## A table of crystals that contain magnesium with heat capacity at 300 K, volume per atom and Debye temperature

The heat capacity at 300 K, volume per atom and Debye temperature below are computed values. We got them with PBEsol in VASP, for 7 crystals that contain magnesium.

| crystal | structure | isobaric heat capacity at 300 K (J/(K·mol of atoms)) | volume per atom (Å³) | elastic Debye temperature (K) |
|---|---|---|---|---|
| CaMgCdSb2 | P3m1 | 24.41 | 27.81 | 246.1 |
| Na2MgZnAs2 | P-4m2 | 24.33 | 21.16 | 298.9 |
| Mg4Ni3AgSb4 | P-43m | 24.24 | 19.13 | 329.0 |
| Mg3Sb2 | C2/m | 24.21 | 25.82 | 244.4 |
| Mg2Si | antifluorite | 22.85 | 21.08 | 569.3 |
| KMgF3 | cubic perovskite | 22.06 | 12.65 | 551.5 |
| MgHf2B6 | R-3m | 16.40 | 9.69 | 766.0 |

For the heat capacity at 300 K, the two ends are CaMgCdSb2 at 24.41 J/(K·mol of atoms) and MgHf2B6 at 16.40 J/(K·mol of atoms). Put the volume per atom next to the heat capacity at 300 K. Mostly, when one goes up, so does the other. Here's an exception. The volume per atom of Mg3Sb2, 25.82 Å³, is larger than the 21.16 Å³ of Na2MgZnAs2. Even so, the heat capacity at 300 K of Mg3Sb2 is lower: 24.21 J/(K·mol of atoms), where Na2MgZnAs2 has 24.33 J/(K·mol of atoms). Now group them. Crystals that contain antimony: 3 of them, mean heat capacity at 300 K 24.29 J/(K·mol of atoms). All the others: mean heat capacity at 300 K 21.41 J/(K·mol of atoms).